### Niobium vacancies and their outward shift of the neighbours and defect formation energy

This covers 17 niobium vacancies. For each one the table gives outward shift of the neighbours and defect formation energy, calculated with PET-OMat-S in UPET.

```
crystal     crystal structure                                              defect  mean outward shift of neighbours (Å)  defect formation energy (eV)
NbCu3S4                 P-43m                        Nb vacancy, cell of 31 atoms                                 −0.18                           5.7
Nb2CN                    Pmm2  Nb vacancy (next to 2 C and 4 N), cell of 31 atoms                                  0.16                           4.8
HfTa2Nb2C5                R3m          Nb vacancy (site 2 of 2), cell of 29 atoms                                  0.02                           4.2
TaNbC                    P3m1                        Nb vacancy, cell of 26 atoms                                  0.07                           4.2
Ta2Nb4C3                   Cm          Nb vacancy (site 1 of 4), cell of 26 atoms                                  0.06                           4.1
Ta2NbSi6                 C222                        Nb vacancy, cell of 35 atoms                                 −0.08                           4.0
TaNbC2                   R-3m                        Nb vacancy, cell of 31 atoms                                  0.02                           3.9
TaNbP2                   Imm2                        Nb vacancy, cell of 35 atoms                                 −0.04                           3.8
Nb2C                CdI2 type                        Nb vacancy, cell of 26 atoms                                  0.08                           3.4
ZrNbCN                    R3m                        Nb vacancy, cell of 27 atoms                                  0.08                           3.3
NbCuPd6                P4/mmm                        Nb vacancy, cell of 31 atoms                                  0.00                           3.3
Nb2AsC               P6_3/mmc                        Nb vacancy, cell of 31 atoms                                  0.01                           3.2
NbSi2                  I4/mmm                        Nb vacancy, cell of 26 atoms                                  0.07                           3.0
ScNbSi4                I4/mmm                        Nb vacancy, cell of 23 atoms                                 −0.03                           2.2
Nb3Al                   Pm-3n                        Nb vacancy, cell of 31 atoms                                  0.03                           2.1
TaNbCN                    R3m                        Nb vacancy, cell of 27 atoms                                  0.03                           2.0
Ti2TaNbRu4             P4/mmm                        Nb vacancy, cell of 31 atoms                                 −0.01                           1.0
```

In this set, defect formation energy and outward shift of the neighbours look unrelated. The mean outward shift of the neighbours is 0.06 Å for the 9 crystals that contain carbon. For all others it is −0.03 Å. The outward shift of the neighbours ranges from −0.18 Å for the Nb vacancy in NbCu3S4 to 0.16 Å for the Nb vacancy in Nb2CN.

The defect energies assume neutral defects. Atoms are exchanged with the pure elements.